Crystals of space group P31m: band gap and lattice parameter a

For 13 crystals of space group P31m, band gap and lattice parameter a were calculated with LDA using Quantum ESPRESSO and are tabulated below.

```
crystal     band gap (eV)  a (Å)
Al5InSb6              0.8   7.51
Hf3Ti2SiC6            0.0   6.28
Hf3TiSi2C6            0.5   6.07
Ga6AsP2N3             0.0   6.05
Al6AsP2N3             0.0   5.98
Sc2AlIn3N6            1.6   5.94
AlIn5N6               0.4   5.93
In5BN6                0.2   5.78
AlGa2In3N6            0.7   5.72
Al2GaIn3N6            0.9   5.70
AlIn3B2N6             0.9   5.35
TiWN                  0.0   5.06
B6AsP2N3              0.2   5.00
```

The lattice parameter a does not follow the band gap in any clear way here. Mean lattice parameter a: 5.65 Å for the 10 crystals that contain nitrogen, 6.62 Å for the rest. Of all entries, Al5InSb6 has the largest lattice parameter a and B6AsP2N3 the smallest lattice parameter a, at 7.51 Å and 5.00 Å. In the series B6AsP2N3 5.00 Å, Al6AsP2N3 5.98 Å, Ga6AsP2N3 6.05 Å, one element moves down its group and the lattice parameter a rises at each step.